## Table of transverse speed of sound, maximum zone-centre phonon frequency without LO shift and elastic constant C33 for crystals of space group P4/mmm that contain nickel

I ran SevenNet-l3i5 calculations in SevenNet 0.13.0 for 7 crystals of space group P4/mmm that contain nickel, and the table gives the transverse speed of sound, maximum zone-centre phonon frequency without LO shift and elastic constant C33 that came out of them.

| crystal | transverse speed of sound (km/s) | max. phonon at Γ, no LO shift (cm⁻¹) | C33 (GPa) |
|---|---|---|---|
| ScVNi2 | 2.5 | 272.61 | 244 |
| NiRuSi2 | 2.6 | 324.55 | 302 |
| Co2NiSn | 2.5 | 247.08 | 203 |
| NiRuGe2 | 1.5 | 198.04 | 169 |
| Co2Ni5Pt | 3.0 | 289.76 | 333 |
| AlNi5As | 2.7 | 316.29 | 214 |
| Fe2Ni5Pt | 2.6 | 252.16 | 261 |

On the whole, the maximum zone-centre phonon frequency without LO shift is higher where the transverse speed of sound is higher, though not in every case. Compare Co2Ni5Pt with NiRuSi2. Although Co2Ni5Pt has the higher transverse speed of sound, 3.0 km/s against 2.6 km/s, its maximum zone-centre phonon frequency without LO shift of 289.76 cm⁻¹ is lower than that of NiRuSi2, 324.55 cm⁻¹. Of all the crystals here, NiRuSi2 has the highest maximum zone-centre phonon frequency without LO shift (324.55 cm⁻¹), while NiRuGe2 has the lowest (198.04 cm⁻¹).